The defect formation energy and density of states near the Fermi level of point defects in crystals that contain tellurium

What follows is a table of 11 point defects in crystals that contain tellurium. The defect formation energy and density of states near the Fermi level given for each were calculated in Quantum ESPRESSO with PBE.

\begin{tabular}{lrrrr}
\hline
crystal & crystal structure & defect & defect formation energy (eV) & DOS within 0.4 eV of the Fermi level (states/eV per atom) \\
\hline
NiSbTe4 & P2/m & H interstitial, cell of 25 atoms & 0.57 & 0.55 \\
CaGa2GeTe & P6\_3mc & O interstitial, cell of 31 atoms & -3.56 & 0.10 \\
PtTeSe & P3m1 & Pt-on-Te antisite, cell of 27 atoms & 0.78 & 0.33 \\
CdSnTe2 & Cmmm & Sn-on-Te antisite (site 4 of 4), cell of 24 atoms & 1.13 & 0.31 \\
B2TeS2 & – & S vacancy, sheet, cell of 34 atoms & 3.78 & 0.35 \\
GeSb2Te4 & R-3m & Ge vacancy, cell of 27 atoms & 0.59 & 0.45 \\
Ti4TeS3 & P-6m2 & C interstitial, cell of 33 atoms & 2.55 & 0.75 \\
PtTe & R-3m & Te-on-Pt antisite, cell of 28 atoms & 0.46 & 0.50 \\
AgInTe2 & R3m & Te vacancy (next to 3 Ag and 1 In), cell of 27 atoms & 0.87 & 0.13 \\
Cr2TeSe & P-3m1 & Se-on-Te antisite, cell of 32 atoms & -0.56 & 0.54 \\
WTe2 & – & Te vacancy (site 1 of 2), sheet, cell of 35 atoms & 1.84 & 0.25 \\
\hline
\end{tabular}

If one sorts the table by defect formation energy, the density of states near the Fermi level shows no clear pattern along the list. The density of states near the Fermi level spans a range from 0.10 states/eV per atom for the O interstitial in CaGa2GeTe up to 0.75 states/eV per atom for the C interstitial in Ti4TeS3.

The defects are neutral, and their energies are for atoms exchanged with the pure elements.